# Results for crystals that contain antimony: minimum direct gap, density, mean nearest-neighbour distance and formation energy

Listed are 9 crystals that contain antimony with their minimum direct gap, density, mean nearest-neighbour distance and formation energy, as calculated by r2SCAN+D3(BJ) in VASP 6.6.1.

\begin{tabular}{lrrrrr}
\hline
crystal & structure & minimum direct gap (eV) & density (g/cm³) & mean nearest-neighbour distance (Å) & formation energy (eV/atom) \\
\hline
SbI3 & R-3 & 2.290 & 5.01 & 3.00 & -0.6486 \\
CuSbP2Se6 & C2 & 1.180 & 4.90 & 2.29 & -0.1593 \\
BiSbTe2Se & C2 & 0.746 & 6.82 & 2.79 & -0.1535 \\
Bi3SbTe6 & Cm & 0.573 & 7.30 & 3.06 & -0.2337 \\
BiSbTe3 & P2\_1/m & 0.498 & 6.98 & 3.02 & -0.2005 \\
AlB7Sb8 & Pmm2 & 0.309 & 4.61 & 2.18 & 0.8777 \\
BiSb3Se6 & Cm & 0.282 & 6.30 & 2.80 & -0.3155 \\
BiSb3Te3Se3 & Cm & 0.249 & 6.52 & 2.88 & -0.2335 \\
Sb2Se3 & R-3m & 0.148 & 5.91 & 2.83 & -0.2763 \\
\hline
\end{tabular}

A higher density mostly goes with a larger mean nearest-neighbour distance. An exception is seen for BiSbTe2Se and SbI3: BiSbTe2Se has the higher density of the two (6.82 g/cm³ against 5.01 g/cm³), yet its mean nearest-neighbour distance is smaller (2.79 Å against 3.00 Å). Values of the mean nearest-neighbour distance range from 2.18 Å for AlB7Sb8 to 3.06 Å for Bi3SbTe6.